This table holds calculated effective electron mass and minimum direct gap for 7 crystals of space group I-4. The method is SCAN, and the program is VASP. The crystal structures were relaxed beforehand with r2SCAN, a different method from the one used here.

```
crystal    electron mass (mₑ)  minimum direct gap (eV)
Hf2SiGeO8               1.393                     5.27
Al2HgS4                 0.276                     2.52
In2HgS4                 0.181                     1.46
Ga2HgS4                 0.207                     1.95
Hf2TaAlO8               1.332                     4.12
ZnGa2S4                 0.243                     2.87
MgCdSn2P4               0.110                     1.19
```

Crystals with a larger minimum direct gap mostly have a larger effective electron mass too. ZnGa2S4 and Al2HgS4 go against this. ZnGa2S4 has the larger minimum direct gap, 2.87 eV to 2.52 eV, while its effective electron mass of 0.243 mₑ is smaller than the 0.276 mₑ of Al2HgS4. If we group by whether the crystals contain sulfur, the 4 that do average 0.227 mₑ in effective electron mass, and the others 0.945 mₑ.